Calculated mean nearest-neighbour distance, formation energy and maximum zone-centre phonon frequency without LO shift of crystals of two elements

Listed are 11 crystals of two elements with their mean nearest-neighbour distance, formation energy and maximum zone-centre phonon frequency without LO shift, each calculated with PET-OMat-S in UPET.

```
crystal  structure  mean nearest-neighbour distance (Å)  formation energy (eV/atom)  max. phonon at Γ, no LO shift (cm⁻¹)
Hf4Sn3      P6/mmm                               2.8872                     -0.0721                                238.40
NiMo2       I4/mmm                               2.6552                      0.2099                                198.98
InAu3        Fm-3m                               2.9068                     -0.1046                                115.92
Be12Ni      I4/mmm                               2.1388                     -0.0442                                885.33
Ru3Si2       P-6m2                               2.4513                     -0.1242                                420.45
Th2Cu       I4/mcm                               3.0218                     -0.0820                                132.35
CuAu        P4/mmm                               2.7082                     -0.0664                                187.67
Al3Co4      I4/mmm                               2.4538                     -0.2533                                358.53
Co2Pd        P-3m1                               2.4927                      0.0733                                281.31
NbMo          R-3m                               2.7462                      0.2697                                205.88
BiSb        P4/mmm                               3.1957                      0.0805                                 63.72
```

The maximum zone-centre phonon frequency without LO shift ranges from 63.72 cm⁻¹ for BiSb to 885.33 cm⁻¹ for Be12Ni. The maximum zone-centre phonon frequency without LO shift and the mean nearest-neighbour distance tend to move in opposite directions across the table. A counterexample is Hf4Sn3, whose maximum zone-centre phonon frequency without LO shift of 238.40 cm⁻¹ is higher than the 198.98 cm⁻¹ of NiMo2, while its mean nearest-neighbour distance, 2.8872 Å, is larger than the 2.6552 Å found for NiMo2.